# Values of maximum zone-centre phonon frequency without LO shift, band gap and minimum optical phonon frequency for crystals that contain zinc

This table gives calculated maximum zone-centre phonon frequency without LO shift, band gap and minimum optical phonon frequency for 11 crystals that contain zinc. The calculations used PBEsol and were run in VASP.

\begin{tabular}{lrrr}
\hline
crystal & max. phonon at Γ, no LO shift (cm⁻¹) & band gap (eV) & min. optical phonon at Γ (cm⁻¹) \\
\hline
Zn4CdTe5 (R3m) & 197.3 & 0.893 & 22 \\
Zn5TeSeS3 (Imm2) & 310.5 & 1.081 & 43 \\
CaZnO2 (P-6m2) & 526.2 & 0.765 & -131 \\
ZnCuAs (half-Heusler) & 166.2 & 0.000 & 105 \\
ZnCd2SeS2 (I-4m2) & 293.8 & 0.942 & 41 \\
Zn2BeTeSe2 (P3m1) & 521.8 & 1.326 & 51 \\
Zn2Au (antifluorite) & 160.9 & 0.000 & 144 \\
CaZn3O4 (I-42m) & 525.7 & 1.451 & 138 \\
Mg3ZnS4 (P-43m) & 341.7 & 2.864 & 105 \\
MgZnO2 (I-42d) & 545.7 & 1.934 & 148 \\
CsKZnSe2 (P-4m2) & 162.0 & 0.710 & 35 \\
\hline
\end{tabular}

A higher maximum zone-centre phonon frequency without LO shift tends to go with a larger band gap, although the relation is not strict. The tendency does not hold for CaZnO2 and Zn5TeSeS3: CaZnO2 has the higher maximum zone-centre phonon frequency without LO shift of the two, 526.2 cm⁻¹ against 310.5 cm⁻¹, but its band gap, 0.765 eV, is smaller than that of Zn5TeSeS3, 1.081 eV. CaZn3O4 likewise departs from the trend. Its maximum zone-centre phonon frequency without LO shift (525.7 cm⁻¹) is higher than that of Mg3ZnS4 (341.7 cm⁻¹), while its band gap, at 1.451 eV, is smaller than the 2.864 eV of Mg3ZnS4.

By convention, imaginary phonon frequencies are listed in the table as negative numbers. A structure with such a frequency is not stable in this form.